For this report I calculated the density and volume per atom of 7 crystals of two elements, using PBE in VASP, and the results are gathered in the table below. The mean atomic mass in the table is not a calculated result, as it follows directly from the chemical formula.

| crystal | structure | density (g/cm³) | volume per atom (Å³) | mean atomic mass (u) |
|---|---|---|---|---|
| Be2B3 | R-3c | 2.3 | 7.2 | 10.09 |
| Zn4S | Im-3m | 5.0 | 19.6 | 58.72 |
| CdCl | I4_1/amd | 4.2 | 29.3 | 73.93 |
| Zr2Mo | P6/mmm | 7.8 | 19.7 | 92.80 |
| PdGe4 | P6/mmm | 6.6 | 19.9 | 79.39 |
| SiC2 | P6_3/mmc | 3.4 | 8.4 | 17.37 |
| Sn3As | P6/mmm | 5.3 | 33.8 | 107.76 |

Broadly speaking, the mean atomic mass and the volume per atom rise together, though there are some exceptions. Zr2Mo goes against this. Its mean atomic mass is higher than that of CdCl (92.80 u against 73.93 u), yet its volume per atom is smaller (19.7 Å³ against 29.3 Å³). Of the crystals in the table, Sn3As has the largest volume per atom (33.8 Å³) and Be2B3 has the smallest volume per atom (7.2 Å³).